Elastic constant C13 and density computed for a set of crystals that contain chromium

The table lists elastic constant C13 and density for 9 crystals that contain chromium, calculated with PET-OMat-S in UPET.

```
crystal     structure  C13 (GPa)  density (g/cm³)
Cr3Mo3Ge2         R32        169             8.94
HfNbCrN3         I4mm        139             9.44
HfCrSiC           R3m        123             8.47
Hf2CrMoN4        P4mm        123            10.84
VMnCrAlO6          R3        119             4.58
LaCrFeO4          R3m        103             5.17
CrP2O6          P-31m         77             4.12
Li4Cr3NiO8       R-3m         56             4.25
Cs2CrAgCl6      P-3m1          1             3.39
```

- The density ranges from 3.39 g/cm³ for Cs2CrAgCl6 to 10.84 g/cm³ for Hf2CrMoN4.
- On the whole, elastic constant C13 and density rise together in this table: where the elastic constant C13 is higher, the density is mostly higher too.
- The comparison of Cr3Mo3Ge2 with Hf2CrMoN4 runs against the tendency: the elastic constant C13 of Cr3Mo3Ge2 is higher (169 GPa against 123 GPa), whereas its density is lower (8.94 g/cm³ against 10.84 g/cm³).
- The mean density is 9.58 g/cm³ for the 3 crystals that contain hafnium and 5.08 g/cm³ for all other entries.